**Band gap, effective electron mass and effective hole mass of crystals of space group Imm2 that contain tellurium**

For 14 crystals of space group Imm2 that contain tellurium, the table gives band gap, effective electron mass and effective hole mass. The values come from r2SCAN calculations run in GPAW. Mean atomic masses come straight from the formulas, not from the calculations.

| crystal | band gap (eV) | electron mass (mₑ) | mean atomic mass (u) | hole mass (mₑ) |
|---|---|---|---|---|
| Cu2GeTeS2 | 0.3 | 0.26 | 65 | 0.2 |
| SnPb2Te2Se | 0.4 | 0.15 | 145 | 0.1 |
| Cd2HgTe2S | 0.5 | 0.06 | 119 | 0.2 |
| Mn2PbTe2Se | 0.6 | 1.15 | 109 | 0.5 |
| ZnCdHgTe3 | 0.7 | 0.06 | 127 | 0.1 |
| Cd4HgTe5 | 0.8 | 0.07 | 129 | 0.2 |
| Cd3TeSeS | 0.9 | 0.10 | 96 | 0.2 |
| MgCdHgTe3 | 1.1 | 0.10 | 120 | 0.2 |
| MgZnHgTe3 | 1.2 | 0.11 | 112 | 0.3 |
| GaBiTeS2 | 1.2 | 0.79 | 94 | 1.3 |
| Zn3Te2Se | 1.6 | 0.12 | 88 | 0.3 |
| Zn3TeSeS | 1.6 | 0.14 | 72 | 0.3 |
| AlGaTeS2 | 2.4 | 0.40 | 58 | 1.7 |
| Mg3Te2Se | 2.8 | 0.21 | 68 | 0.8 |

Mg3Te2Se and Cu2GeTeS2 mark the two ends of the range in band gap, with 2.8 eV and 0.3 eV. Crystals with a larger band gap mostly have a larger effective hole mass as well. The trend does not hold for MgCdHgTe3 and Mn2PbTe2Se. Although the band gap of MgCdHgTe3 is larger (1.1 eV versus 0.6 eV), its effective hole mass is smaller (0.2 mₑ versus 0.5 mₑ). Averaged over the 3 crystals that contain magnesium, the band gap is 1.7 eV. The remaining crystals average 1.0 eV.